Outward shift of the neighbours and maximum shift of a host atom across point defects in crystals that contain oxygen

For 16 point defects in crystals that contain oxygen, the table gives outward shift of the neighbours and maximum shift of a host atom. Everything in it was computed with PBE in the unnamed plane-wave code.

```
crystal    crystal structure                                                                              defect  mean outward shift of neighbours (Å)  max. shift of a host atom (Å)
Sc3GaO6                  R-3                                                         O vacancy, cell of 39 atoms                                 −0.08                          0.743
GaInO3                   R-3                                                         O vacancy, cell of 39 atoms                                 −0.04                          0.458
Lu2TaNbO8                 P2                                   Ta-on-Lu antisite (site 1 of 2), cell of 24 atoms                                 −0.07                          0.359
BaTiO3                  Cmm2  O vacancy (5-fold site), +2.4% biaxial strain in the (110) plane, cell of 39 atoms                                  0.36                          0.358
Zr3TiO8                I-42m                                           O vacancy (4-fold site), cell of 23 atoms                                 −0.12                          0.208
IrWO4                 I4_1md                                                        Ir vacancy, cell of 23 atoms                                  0.12                          0.203
Ba2ScTaO6             P4/mmm                                          O vacancy (next to 2 Sc), cell of 29 atoms                                  0.09                          0.191
Ti2O3                   R-3c                                                        Ti vacancy, cell of 39 atoms                                  0.13                          0.175
SiO2                  rutile                                                        Si vacancy, cell of 47 atoms                                  0.13                          0.157
LuVO4               I4_1/amd                                                         V vacancy, cell of 35 atoms                                  0.09                          0.143
KLaTi2O6              P4/mmm                                                        La vacancy, cell of 39 atoms                                  0.10                          0.121
LiTaO3                   R3c                                                         O vacancy, cell of 39 atoms                                  0.03                          0.117
Rh2O3                   R-3c                                                         O vacancy, cell of 39 atoms                                 −0.08                          0.112
TiSn3O8                 C222                                   Ti-on-Sn antisite (site 1 of 2), cell of 36 atoms                                 −0.08                          0.092
TiNbO4               P-42_1m                                                 Ti-on-Nb antisite, cell of 24 atoms                                 −0.01                          0.082
ZrHfO4                  Pmmn                                                 Zr-on-Hf antisite, cell of 48 atoms                                  0.01                          0.011
```

As far as this table goes, the outward shift of the neighbours doesn't follow the maximum shift of a host atom in any consistent way.